The density of states near the Fermi level and change in volume per atom given here for 9 point defects in crystals that contain iron are calculated values, obtained with PBEsol in VASP.

```
crystal   crystal structure                      defect  DOS within 0.4 eV of the Fermi level (states/eV per atom)  change in volume (%)
FeCo                   R-3m  Cu-doped, cell of 32 atoms                                                      1.223                 -0.09
Fe3Pt            Cu3Au type                    4.17% Mn                                                      1.219                  0.60
LiTiFePt              F-43m  Sc-doped, cell of 32 atoms                                                      1.020                  1.75
ScFe2              P6_3/mmc                    12.5% Mn                                                      0.987                 -0.38
InFeNi6              P4/mmm                    16.7% Co                                                      0.983                  0.01
LuFe2           cubic Laves  Cu-doped, cell of 24 atoms                                                      0.954                  1.04
Fe3CoNi8               Pmmm                    6.25% Al                                                      0.872                  1.15
AlFe2O4              spinel  Pb-doped, cell of 28 atoms                                                      0.552                  5.43
FeB4                   Pnnm                     6.25% P                                                      0.432                  4.97
```

In most cases, the change in volume per atom is smaller where the density of states near the Fermi level is higher. One departure is seen for Fe3Pt with 4.17% Mn, whose density of states near the Fermi level of 1.219 states/eV per atom is higher than the 0.987 states/eV per atom of ScFe2 with 12.5% Mn, while its change in volume per atom of 0.60 % is larger than the -0.38 % of ScFe2 with 12.5% Mn. Likewise, Sc-doped LiTiFePt is found to have a higher density of states near the Fermi level than InFeNi6 with 16.7% Co, 1.020 states/eV per atom as opposed to 0.983 states/eV per atom, while its change in volume per atom is nevertheless larger, with 1.75 % for Sc-doped LiTiFePt and 0.01 % for InFeNi6 with 16.7% Co. With 1.223 states/eV per atom, the density of states near the Fermi level of Cu-doped FeCo is the highest in the table. That of FeB4 with 6.25% P, 0.432 states/eV per atom, is the lowest.